Point defects in crystals that contain tellurium: maximum gap near the Fermi level and defect formation energy

We calculate the maximum gap near the Fermi level and defect formation energy of 11 point defects in crystals that contain tellurium with PBE+D3(BJ), running VASP, and collect the results in this table.

```
crystal      crystal structure                                                       defect  max. gap near the Fermi level (eV)  defect formation energy (eV)
W4TeSe7                   P3m1                   Se vacancy (site 5 of 7), cell of 35 atoms                                0.55                         3.110
ScSb3Te4Se2                 Pm                   Te vacancy (site 2 of 4), cell of 29 atoms                                0.46                         1.850
Ga2In2TeSe3               P3m1  In-on-Ga antisite (next to 1 In and 3 Se), cell of 32 atoms                                0.26                         0.023
Bi3SbTe6                   R3m                   Te vacancy (site 4 of 6), cell of 29 atoms                                0.37                         1.617
Bi2Te3                    R-3m            Bi-on-Te antisite (6-fold site), cell of 35 atoms                                0.27                         1.818
In4TeSe2S                  R3m                                 Te vacancy, cell of 31 atoms                                0.28                         1.495
WMoTeS3                   P3m1                           Mo-on-W antisite, cell of 24 atoms                                0.26                        -0.436
Ga4TeSe2S                 P3m1                             H interstitial, cell of 33 atoms                                0.21                         1.718
GaTe                      C2/m                   Ga vacancy (site 1 of 3), cell of 35 atoms                                0.22                         1.686
Ga4Te3S                   P3m1                                  S vacancy, cell of 31 atoms                                0.25                         3.332
GaTeCl                    Pnnm                             H interstitial, cell of 25 atoms                                1.36                         1.780
```

Knowing the maximum gap near the Fermi level of a crystal here tells little about its defect formation energy. The H interstitial in GaTeCl has the largest maximum gap near the Fermi level in the table, at 1.36 eV, and the H interstitial in Ga4TeSe2S has the smallest, at 0.21 eV.

The defects are neutral, and their energies refer to atoms exchanged with the pure elements.